Calculations with MACE-MPA-0 in MACE supplied the density and mean nearest-neighbour distance shown below for 16 crystals of space group Fm-3m. Unlike the other columns, the mean atomic mass comes from the formula rather than from the calculations.

\begin{tabular}{lrrr}
\hline
crystal & density (g/cm³) & mean nearest-neighbour distance (Å) & mean atomic mass (u) \\
\hline
NaLaTa2O6 & 7.904 & 2.178 & 61.98 \\
CrMo3 & 9.608 & 2.672 & 84.96 \\
Li3Sb & 3.356 & 2.840 & 35.65 \\
Ba2TaAlO6 & 7.372 & 2.169 & 57.86 \\
Ca2RuBiO6 & 5.486 & 2.190 & 48.62 \\
La2ZrCoO6 & 6.549 & 2.171 & 52.40 \\
Sr2ZnWO6 & 6.596 & 2.140 & 52.05 \\
HfTiGe2O6 & 6.080 & 2.131 & 46.76 \\
Li3Cd & 2.964 & 2.894 & 33.31 \\
K2TlRuF6 & 4.236 & 2.330 & 49.76 \\
Fe2Co21B6 & 8.255 & 2.113 & 48.76 \\
Mg2ZrTiO6 & 3.713 & 2.121 & 28.37 \\
Co8CN & 8.199 & 1.990 & 49.75 \\
Li3Zn & 2.147 & 2.787 & 21.55 \\
Li3Hg & 5.204 & 2.842 & 55.35 \\
ZrTiSn2O6 & 5.853 & 2.159 & 47.25 \\
\hline
\end{tabular}

There is a general tendency for the density to be higher in crystals with a higher mean atomic mass. Compared with Fe2Co21B6, Li3Hg has the higher mean atomic mass (55.35 u against 48.76 u) and yet the lower density (5.204 g/cm³ against 8.255 g/cm³). Its atoms taking up more room (17.663 Å³ per atom against 9.809 Å³), Li3Hg is less dense than Fe2Co21B6 in spite of being made of heavier atoms. Because density is mean atomic mass divided by volume per atom, the difference in volume decides the matter. Another exception concerns K2TlRuF6 and HfTiGe2O6. Of the two, K2TlRuF6 has the higher mean atomic mass, 49.76 u as opposed to 46.76 u, whereas its density is lower: 4.236 g/cm³ for K2TlRuF6 and 6.080 g/cm³ for HfTiGe2O6. That K2TlRuF6 is less dense than HfTiGe2O6 while having heavier atoms is explained entirely by the greater room its atoms occupy, 19.508 Å³ per atom compared with 12.771 Å³. Density is mean atomic mass over volume per atom. The mean atomic masses of K2TlRuF6 and Co8CN, 49.76 u and 49.75 u, are nearly equal, whereas their densities, 4.236 g/cm³ and 8.199 g/cm³, are distinctly apart.